Below are the outward shift of the neighbours and defect formation energy of 13 point defects in crystals that contain tin. These were computed, not measured. We used MACE-MPA-0 as run in MACE 0.3.16.

<table>
<tr><th>crystal</th><th>crystal structure</th><th>defect</th><th>mean outward shift of neighbours (Å)</th><th>defect formation energy (eV)</th></tr>
<tr><td>Ba2TaSnO6</td><td>P4/mmm</td><td>Ta-on-Sn antisite, cell of 40 atoms</td><td>-0.096</td><td>-2.93</td></tr>
<tr><td>SnC</td><td>wurtzite</td><td>Sn-on-C antisite, cell of 36 atoms</td><td>0.409</td><td>0.05</td></tr>
<tr><td>SnPbO3</td><td>R3c</td><td>Sn-on-Pb antisite, cell of 30 atoms</td><td>-0.054</td><td>0.15</td></tr>
<tr><td>Si3Ge6Sn</td><td>R3m</td><td>Sn-on-Ge antisite (site 6 of 6), cell of 30 atoms</td><td>0.134</td><td>0.22</td></tr>
<tr><td>SiGeSn2</td><td>P3m1</td><td>Sn vacancy (next to 1 Ge and 3 Sn), cell of 31 atoms</td><td>-0.484</td><td>0.38</td></tr>
<tr><td>Cs2SnI6</td><td>Fm-3m</td><td>Sn-on-I antisite, cell of 36 atoms</td><td>0.062</td><td>0.42</td></tr>
<tr><td>GeSn3O8</td><td>Cmmm</td><td>Ge-on-Sn antisite (site 1 of 2), cell of 48 atoms</td><td>-0.115</td><td>0.52</td></tr>
<tr><td>Sn3Se2S</td><td>P-3m1</td><td>Sn-on-S antisite, cell of 24 atoms</td><td>0.049</td><td>1.43</td></tr>
<tr><td>Nb4Sn3</td><td>I4/mmm</td><td>Sn-on-Nb antisite (14-fold site), cell of 35 atoms</td><td>0.050</td><td>1.92</td></tr>
<tr><td>Si5Ge6Sn</td><td>Pmm2</td><td>Si vacancy (site 3 of 3), cell of 23 atoms</td><td>-0.249</td><td>2.12</td></tr>
<tr><td>SnPS3</td><td>Pc</td><td>S-on-P antisite (site 2 of 2), cell of 40 atoms</td><td>0.003</td><td>2.13</td></tr>
<tr><td>CdSnO3</td><td>C2/m</td><td>O vacancy (next to 1 Cd and 2 Sn), cell of 29 atoms</td><td>-0.228</td><td>3.79</td></tr>
<tr><td>Hf2SiSnO8</td><td>I-4m2</td><td>Hf vacancy (4-fold site), cell of 23 atoms</td><td>0.018</td><td>16.82</td></tr>
</table>

No clear pattern connected outward shift of the neighbours with defect formation energy among these crystals. The largest outward shift of the neighbours belonged to the Sn-on-C antisite in SnC. It came to 0.409 Å. The smallest belonged to the Sn vacancy in SiGeSn2, at -0.484 Å. Among the crystals that contain germanium, 4 in all, the outward shift of the neighbours averaged -0.178 Å. The remaining crystals averaged 0.024 Å. Neutral defects were used. Each energy counted atoms as exchanged with the pure elements.